## Crystals of space group P6_3/mmc: densities of states near the Fermi level

The table below lists the densities of states near the Fermi level of 10 crystals of space group P6_3/mmc, calculated with LDA in GPAW 26.7.0. You can get the mean atomic mass from the formula alone, without any calculation of the crystal.

```
crystal  mean atomic mass (u)  DOS within 0.2 eV of the Fermi level (states/eV per atom)
Al2Re                    80.1                                                      0.329
VMoN2                    43.7                                                      0.429
Tl3Pb                   205.1                                                      0.491
CrN                      33.0                                                      0.650
TaSe2                   113.0                                                      0.818
NbS2                     52.3                                                      0.832
LiO                      11.5                                                      1.143
Fe3Ge                    60.0                                                      1.359
Mn3Ga                    58.6                                                      1.417
Pt                      195.1                                                      1.704
```

In this table, density of states near the Fermi level and mean atomic mass show no clear relation. Among these crystals, Al2Re has the lowest density of states near the Fermi level (0.329 states/eV per atom) and Pt the highest (1.704 states/eV per atom).